### Density of states near the Fermi level, mean nearest-neighbour distance and density for a set of crystals of space group P-4m2

The table lists the density of states near the Fermi level, mean nearest-neighbour distance and density of 9 crystals of space group P-4m2, calculated with PBEsol in SIESTA. The mean atomic mass is included for reference. It is derived from the formula rather than from the calculations.

```
crystal      DOS within 0.2 eV of the Fermi level (states/eV per atom)  mean atomic mass (u)  mean nearest-neighbour distance (Å)  density (g/cm³)
Ca3Hf3Pb2C2                                                      0.521                109.41                                 2.50             8.83
Ca3Hf3Si2C2                                                      0.470                 73.59                                 2.43             6.44
Zn3Ni3Au2                                                        0.394                 95.77                                 2.61            12.31
Ca3Hf3Sn2C2                                                      0.502                 91.71                                 2.48             7.54
Ca3Hf3Ge2C2                                                      0.469                 82.50                                 2.44             7.13
LaNbSe4                                                          0.287                 91.28                                 2.76             5.94
TaSiGe2                                                          0.764                 88.57                                 2.45             6.32
AgBi3As2Te2                                                      0.348                142.48                                 2.85             6.58
ZrNbO4                                                           0.644                 41.35                                 2.07             6.41
```

The density of states near the Fermi level ranges from 0.287 states/eV per atom for LaNbSe4 to 0.764 states/eV per atom for TaSiGe2. Mean nearest-neighbour distance and density of states near the Fermi level are negatively correlated in this set: crystals whose mean nearest-neighbour distance is larger mostly have a lower density of states near the Fermi level. Compared with Ca3Hf3Ge2C2, Ca3Hf3Pb2C2 combines a larger mean nearest-neighbour distance (2.50 Å versus 2.44 Å) with a higher density of states near the Fermi level (0.521 states/eV per atom versus 0.469 states/eV per atom), contrary to the tendency stated above.